## Minimum optical phonon frequency and bulk modulus for a set of crystals that contain niobium

The table below lists the minimum optical phonon frequency and bulk modulus of 8 crystals that contain niobium. I calculate all values with SevenNet-0 in SevenNet 0.13.0.

```
crystal,structure,min. optical phonon at Γ (cm⁻¹),bulk modulus (GPa)
Ba2NbAlO6,Fm-3m,124.9,153.3
ZrNb2O6,Immm,102.4,204.0
NbNF,Pmn2_1,96.5,128.6
Ti3NbO8,C222,92.2,157.5
YNbO4,P2_1,75.3,141.8
TaNbMo4,F-43m,52.1,202.6
TaNb2P3,P-3m1,47.4,155.0
ZrNbO4,Pmmm,27.7,199.7
```

The minimum optical phonon frequency ranges from 27.7 cm⁻¹ for ZrNbO4 up to 124.9 cm⁻¹ for Ba2NbAlO6. Between the bulk modulus and the minimum optical phonon frequency, this table shows no clear relation. Nearly the same bulk modulus, 204.0 GPa for ZrNb2O6 and 202.6 GPa for TaNbMo4, comes here with clearly different values of minimum optical phonon frequency: 102.4 cm⁻¹ and 52.1 cm⁻¹.